## Computed elastic constant C33, longitudinal speed of sound and estimated Vickers hardness of crystals of space group P-4m2

For each of 9 crystals of space group P-4m2, the table gives the elastic constant C33, longitudinal speed of sound and estimated Vickers hardness as calculated with SevenNet-0 in SevenNet.

| crystal | C33 (GPa) | longitudinal speed of sound (km/s) | estimated Vickers hardness (GPa) |
|---|---|---|---|
| SiSn3 | 68 | 3.67 | 2.20 |
| Ga2SbAs | 72 | 3.65 | 2.72 |
| In2AsP | 68 | 3.98 | 3.34 |
| AlInAs2 | 78 | 4.29 | 3.50 |
| SiGe3 | 90 | 4.48 | 3.58 |
| GaInP2 | 100 | 4.86 | 4.24 |
| Al2AsP | 124 | 6.60 | 5.43 |
| B2SbAs | 169 | 5.81 | 7.68 |
| B2AsP | 192 | 7.38 | 8.99 |

The longitudinal speed of sound is highest for B2AsP (7.38 km/s) and lowest for Ga2SbAs (3.65 km/s). Crystals with a higher longitudinal speed of sound mostly have a higher estimated Vickers hardness as well. An exception to this is SiSn3. Its longitudinal speed of sound (3.67 km/s) is higher than that of Ga2SbAs (3.65 km/s), yet its estimated Vickers hardness (2.20 GPa) is lower than the 2.72 GPa of Ga2SbAs.